This table holds calculated maximum zone-centre phonon frequency without LO shift, refractive index and elastic constant C33 for 11 crystals that contain sulfur. The method was PBE, and the program was Quantum ESPRESSO 7.5. Not all of these crystals are necessarily possible to make, which these calculations cannot show, and some exist only on paper.

| crystal | structure | max. phonon at Γ, no LO shift (cm⁻¹) | long-wavelength refractive index | C33 (GPa) |
|---|---|---|---|---|
| Al3GaS6 | R3 | 385.17 | 2.84 | 169 |
| ZnBeCdS3 | P3m1 | 583.88 | 2.42 | 148 |
| ZnS | wurtzite | 323.48 | 2.42 | 131 |
| Y2Te2S | P-6m2 | 319.47 | 2.70 | 121 |
| La2Se2S | P-6m2 | 305.09 | 2.43 | 110 |
| CaZnCdS3 | P3m1 | 327.35 | 2.29 | 92 |
| Ca2Zn2SeS3 | P3m1 | 333.47 | 2.25 | 91 |
| Mg3Se2S | P3m1 | 349.07 | 2.12 | 83 |
| Mg2ZnCdS4 | I-42m | 332.20 | 2.23 | 72 |
| SiGeS4 | I-4 | 507.80 | 2.34 | 41 |
| Sc2CdS4 | I-4 | 339.64 | 2.27 | 35 |

Refractive index and elastic constant C33 tend to rise together in this table. SiGeS4 and Ca2Zn2SeS3 go against this tendency. The refractive index of SiGeS4 is 2.34 and that of Ca2Zn2SeS3 is 2.25, but the elastic constant C33 of SiGeS4, 41 GPa, is lower than that of Ca2Zn2SeS3, 91 GPa. Ca2Zn2SeS3 and Sc2CdS4 have nearly the same refractive index, 2.25 and 2.27, but clearly different elastic constants C33, 91 GPa and 35 GPa. Elastic constant C33 ranges from 35 GPa for Sc2CdS4 to 169 GPa for Al3GaS6.